The electron–phonon coupling constant and basal-plane product of resistivity and mean free path of crystals of four elements

Calculated with PBEsol in the unnamed plane-wave code, the electron–phonon coupling constant and basal-plane product of resistivity and mean free path of 15 crystals of four elements are set out below.

| crystal | structure | electron–phonon coupling λ | basal-plane product of resistivity and mean free path (×10⁻¹⁶ Ω m²) |
|---|---|---|---|
| Nb2W2CN | P4mm | 0.531 | 10.23 |
| TaMo2CN2 | P-6m2 | 0.292 | 13.04 |
| TiVCN | R3m | 0.629 | 8.04 |
| InCuAuSb | P3m1 | 0.360 | 10.78 |
| TaWMoAs3 | P3m1 | 0.338 | 14.58 |
| SrMg2InGe | I4mm | 0.242 | 18.59 |
| TiTa2CN2 | P-6m2 | 0.647 | 7.48 |
| InAgAuSb | P3m1 | 0.435 | 11.50 |
| LaNi2B2C | I4/mmm | 0.290 | 9.88 |
| TiTaNbC3 | I4mm | 0.569 | 8.86 |
| Hf2TaC2N | P3m1 | 0.730 | 10.60 |
| Al3NiCuPt | P4mm | 0.501 | 9.36 |
| TiNbMoC2 | R3m | 0.339 | 14.65 |
| HfTiCN | P4/mmm | 0.486 | 10.60 |
| InCuAuSn | P3m1 | 0.362 | 9.61 |

The basal-plane products of resistivity and mean free path and electron–phonon coupling constants broadly run in opposite directions: crystals with a larger basal-plane product of resistivity and mean free path mostly show a smaller electron–phonon coupling constant. Compare InAgAuSb with LaNi2B2C: the basal-plane product of resistivity and mean free path is 11.50 ×10⁻¹⁶ Ω m² for InAgAuSb and 9.88 ×10⁻¹⁶ Ω m² for LaNi2B2C, so larger for InAgAuSb, whereas the electron–phonon coupling constant of InAgAuSb, 0.435, is larger than that of LaNi2B2C, 0.290. With basal-plane products of resistivity and mean free path of 10.78 ×10⁻¹⁶ Ω m² and 10.60 ×10⁻¹⁶ Ω m², InCuAuSb and Hf2TaC2N are hardly distinguishable by basal-plane product of resistivity and mean free path, yet the electron–phonon coupling constant is 0.360 for the one and 0.730 for the other. Of the crystals listed, 3 contain molybdenum. Their mean basal-plane product of resistivity and mean free path is 14.09 ×10⁻¹⁶ Ω m², compared with 10.46 ×10⁻¹⁶ Ω m² for the others. Of the crystals listed, SrMg2InGe has the largest basal-plane product of resistivity and mean free path (18.59 ×10⁻¹⁶ Ω m²) and TiTa2CN2 the smallest basal-plane product of resistivity and mean free path (7.48 ×10⁻¹⁶ Ω m²).